# Computed substitution energy and change in volume per atom in a set of point defects in crystals that contain sulfur

The following values of substitution energy and change in volume per atom were obtained by calculation for 15 point defects in crystals that contain sulfur. All calculations used MACE-MPA-0 as implemented in MACE 0.3.16.

| crystal | crystal structure | defect | substitution energy (eV) | change in volume (%) |
|---|---|---|---|---|
| HfSnS4 | Imma | Bi-doped, cell of 24 atoms | 4.47 | 3.0 |
| Hf2S | P6_3/mmc | C-doped, cell of 24 atoms | 2.56 | -2.1 |
| AlGaCdS4 | P2 | Sb-doped, cell of 28 atoms | 2.21 | 2.3 |
| Mg2ZnS3 | Immm | Ag-doped, cell of 30 atoms | 1.36 | 2.3 |
| BaTiS4 | C2/c | Nb-doped, cell of 48 atoms | 0.71 | 0.6 |
| CuPtAsS2 | Cmc2_1 | Ni-doped, cell of 30 atoms | 0.68 | -1.2 |
| Zn3Se2S | P3m1 | Br-doped, cell of 24 atoms | 0.35 | 0.4 |
| Pd2Te2SeS | Pm | I-doped, cell of 24 atoms | 0.29 | 6.3 |
| In2Cu2SeS3 | C2 | Cl-doped, cell of 32 atoms | 0.15 | 1.7 |
| Cd2SeS | R3m | Br-doped, +0.5% biaxial strain in the (0001) plane, cell of 28 atoms | 0.07 | 1.3 |
| Cu2GeS3 | Imm2 | Cd-doped, cell of 30 atoms | 0.02 | 3.0 |
| Zn3Al2S6 | R3 | Cl-doped, cell of 33 atoms | 0.00 | 0.1 |
| SiGeS4 | I-4 | Ga-doped, cell of 30 atoms | -0.28 | 1.0 |
| Zn7CdS8 | P3m1 | Li-doped, cell of 64 atoms | -0.79 | -0.5 |
| Cu2ZnSnS4 | I-42m | Hf-doped, cell of 32 atoms | -2.73 | -0.1 |

The substitution energy ranges from -2.73 eV for Hf-doped Cu2ZnSnS4 to 4.47 eV for Bi-doped HfSnS4. In this table the change in volume per atom and the substitution energy show no clear relation. For the 4 entries that contain copper, the mean substitution energy comes to -0.47 eV. The rest of the table averages 1.00 eV.

Defect energies are for neutral defects, with atoms exchanged against the pure elements.